# Calculated mean nearest-neighbour distance and surface energy for films that contain platinum

This brief covers 8 films that contain platinum. The mean nearest-neighbour distance and surface energy in the table come from my SevenNet-l3i5 calculations in SevenNet 0.13.0.

```
crystal         crystal structure    film  mean nearest-neighbour distance (Å)  surface energy (J/m²)
Fe2CoPt(001)                 Cmcm   6.1 Å                               2.3882                  2.177
PtW(001)                     Pmma  10.0 Å                               2.7119                  1.437
Pt2SiGe(100)               Pmn2_1   3.6 Å                               2.4305                  0.841
CoPtSi4(11-20)               R-3m   3.9 Å                               2.3183                  1.311
NiPt(110)                  P4/mmm   5.8 Å                               2.6303                  1.952
Co2PtIr(100)                I-4m2   3.7 Å                               2.3450                  1.651
Fe3Pt(111)             Cu3Au type   4.2 Å                               2.3827                  1.111
Cu3Pt(110)                   Pmmm   8.7 Å                               2.5722                  1.402
```

Fe2CoPt(001) has the highest surface energy here (2.177 J/m²), while Pt2SiGe(100) has the lowest (0.841 J/m²). Sorting by mean nearest-neighbour distance does not bring the surface energy into any recognisable order.